## Data set: density of states near the Fermi level and work function of films with (110) faces that contain nickel

The table below covers 10 films with (110) faces that contain nickel and gives the density of states near the Fermi level and work function of each. AM05 calculations in SIESTA supply every value. The calculations start from structures already relaxed with PBEsol.

| crystal | crystal structure | film | DOS within 0.2 eV of the Fermi level (states/eV per atom) | work function (eV) |
|---|---|---|---|---|
| MnCo2Ni2Pt2W(110) | – | 8 Å, W at the surface | 1.23 | 4.94 |
| Co2Ni(110) | I4/mmm | 8.6 Å | 1.32 | 4.51 |
| MnInNi2(110) | Heusler | 4.2 Å | 0.70 | 4.24 |
| MnCo2Ni2CuPt2(110) | – | 8 Å, Cu at the surface | 1.15 | 4.90 |
| NiRuSi2(110) | P4/mmm | 4.1 Å | 0.44 | 4.85 |
| MnFeCo2Ni2Pt2(110) | – | 8 Å, Fe at the surface | 1.06 | 4.85 |
| AlNi(110) | CsCl type | 16.2 Å | 0.48 | 4.58 |
| FeCo2Ni3(110) | P4mm | 6.9 Å | 1.27 | 4.44 |
| FeNi(110) | P4/mmm | 3.5 Å | 1.00 | 4.25 |
| CoNiW2(110) | Pmmm | 8.6 Å | 0.99 | 4.77 |

NiRuSi2(110) shows the lowest density of states near the Fermi level (0.44 states/eV per atom), while Co2Ni(110) shows the highest (1.32 states/eV per atom). The density of states near the Fermi level and the work function show no clear relation in this table. Averaged over the 6 crystals that contain cobalt, the density of states near the Fermi level comes to 1.17 states/eV per atom. The other crystals give a mean of 0.66 states/eV per atom.